## Films with (100) faces: band gap, electron affinity and ionisation energy

Below are the calculated band gap, electron affinity and ionisation energy of 16 films with (100) faces. All values were obtained with revPBE+D3(BJ) in CP2K. Prior to these calculations, the structures were relaxed with PBEsol.

| crystal | crystal structure | film | band gap (eV) | electron affinity (eV) | ionisation energy (eV) |
|---|---|---|---|---|---|
| Mg3H2Cl4(100) | I4/mmm | 7.3 Å | 4.50 | 3.1 | 7.631 |
| Al2O3(100) | C2/m | 22.9 Å | 4.45 | 2.4 | 6.809 |
| La2AlGaO6(100) | I4/m | 8.1 Å | 3.32 | 2.7 | 6.010 |
| MgSiO3(100) | C2/m | 20.7 Å | 3.24 | 3.2 | 6.419 |
| Ga2O3(100) | C2/m | 6.0 Å | 2.36 | 4.7 | 7.025 |
| SiSn(100) | Imm2 | 4.2 Å, H-capped | 1.95 | 2.9 | 4.802 |
| K2HgO2(100) | I4/mmm | 3.9 Å | 1.75 | 0.8 | 2.573 |
| Al2Ga2InAs5(100) | I-4m2 | 4.1 Å | 1.45 | 3.5 | 4.970 |
| Ga2InN3(100) | Cmc2_1 | 14.9 Å | 1.27 | 4.7 | 5.981 |
| MgHg2SeS2(100) | I-4m2 | 8.4 Å | 1.15 | 4.5 | 5.631 |
| ZnGeN2(100) | Pna2_1 | 13.6 Å | 1.09 | 4.3 | 5.342 |
| AlInBAs3(100) | Imm2 | 3.8 Å | 0.61 | 3.8 | 4.437 |
| AlIn2BN4(100) | I-4 | 11.4 Å | 0.37 | 4.5 | 4.888 |
| Si2GeC(100) | Pmn2_1 | 8.5 Å | 0.36 | 4.3 | 4.684 |
| SiGeO4(100) | Pmn2_1 | 4.2 Å | 0.24 | 6.9 | 7.140 |
| AlIn2Cu3O6(100) | C2/m | 21.1 Å | 0.22 | 5.4 | 5.609 |

SiGeO4(100) shows the largest electron affinity, 6.9 eV, while K2HgO2(100) shows the smallest electron affinity, 0.8 eV. Where the electron affinity is larger, the band gap is usually smaller. Ga2O3(100) and AlInBAs3(100) run against this tendency: Ga2O3(100) has the larger electron affinity (4.7 eV against 3.8 eV), yet its band gap is larger (2.36 eV against 0.61 eV). Averaged over the 3 crystals that contain germanium, the electron affinity is 5.2 eV, against 3.6 eV for the rest.